For 14 crystals that contain lutetium, the following table gives the mean nearest-neighbour distance, band gap and formation energy as calculated with LDA in GPAW 26.7.0.

```
crystal       structure  mean nearest-neighbour distance (Å)  band gap (eV)  formation energy (eV/atom)
LuB2C2           P4/mbm                                 1.72            0.0                       -0.46
LuYB4C4            P4/m                                 1.72            0.0                       -0.49
LuMgScO4           I4mm                                 1.91            2.7                       -3.27
LuNbO4            P-4m2                                 2.04            1.4                       -3.36
LuYCo6B4         P6/mmm                                 2.17            0.0                       -0.62
LuFe4P12           Im-3                                 2.24            0.0                       -0.77
LuAlGa2S6            R3                                 2.39            1.0                       -1.13
RbLuS2             R-3m                                 2.80            1.9                       -1.98
LuPtBi     half-Heusler                                 2.82            0.0                       -1.01
LuPt3        Cu3Au type                                 2.82            0.0                       -1.05
CsLuS2             R-3m                                 2.84            1.6                       -1.97
LuAl2       cubic Laves                                 2.84            0.0                       -0.51
LuIr          CsCl type                                 2.84            0.0                       -0.89
RbLuSe2            R-3m                                 2.91            1.6                       -1.72
```

Where the band gap is larger, the formation energy is mostly lower. RbLuS2 and LuNbO4 go against this tendency: RbLuS2 has the larger band gap (1.9 eV against 1.4 eV), yet its formation energy is higher (-1.98 eV/atom against -3.36 eV/atom).